## Densities of states near the Fermi level of crystals of space group P-3m1

We calculated the densities of states near the Fermi level of 7 crystals of space group P-3m1. The method was LDA. The calculations ran in Elk. The crystal structures were relaxed beforehand with PBE. The mean atomic mass is not a result of the calculations. It follows from the formula.

| crystal | mean atomic mass (u) | DOS within 0.2 eV of the Fermi level (states/eV per atom) |
|---|---|---|
| SrCd2Sb2 | 111.19 | 0.04 |
| TaMoC2 | 75.23 | 0.58 |
| TaNbC2 | 74.47 | 0.47 |
| SiSn | 73.40 | 0.31 |
| MnCrSe2 | 66.22 | 0.57 |
| GaMo4P2C | 65.94 | 0.67 |
| Mo4BP2C | 58.57 | 0.69 |

Mo4BP2C has the highest density of states near the Fermi level, with 0.69 states/eV per atom. SrCd2Sb2 has the lowest, with 0.04 states/eV per atom. Compare the mean atomic mass with the density of states near the Fermi level. Where the mean atomic mass is higher, the density of states near the Fermi level tends to be lower. The tendency does not hold for TaMoC2 and SiSn. The mean atomic mass of TaMoC2 is 75.23 u, that of SiSn is 73.40 u. The density of states near the Fermi level of TaMoC2 is 0.58 states/eV per atom, that of SiSn is 0.31 states/eV per atom, so it is higher for TaMoC2. Split the table into two groups. The 3 crystals that contain molybdenum have a mean density of states near the Fermi level of 0.65 states/eV per atom. The rest have a mean of 0.35 states/eV per atom.